Below are lattice parameter a and shear modulus for 8 crystals with the rock-salt structure, as obtained from calculations with PET-MAD-S 1.6 in UPET 0.3.1.

```
crystal,a (Å),shear modulus (GPa)
PbTe,6.551,20
PbSe,6.186,22
PbS,5.983,28
GaTe,5.861,29
InS,5.637,24
TiGe,5.154,44
VN,4.105,109
SiC,4.034,252
```

A larger lattice parameter a mostly goes with a lower shear modulus in this table. Compared with InS, PbS has a larger lattice parameter a (5.983 Å against 5.637 Å) but a higher shear modulus (28 GPa against 24 GPa), contrary to the tendency.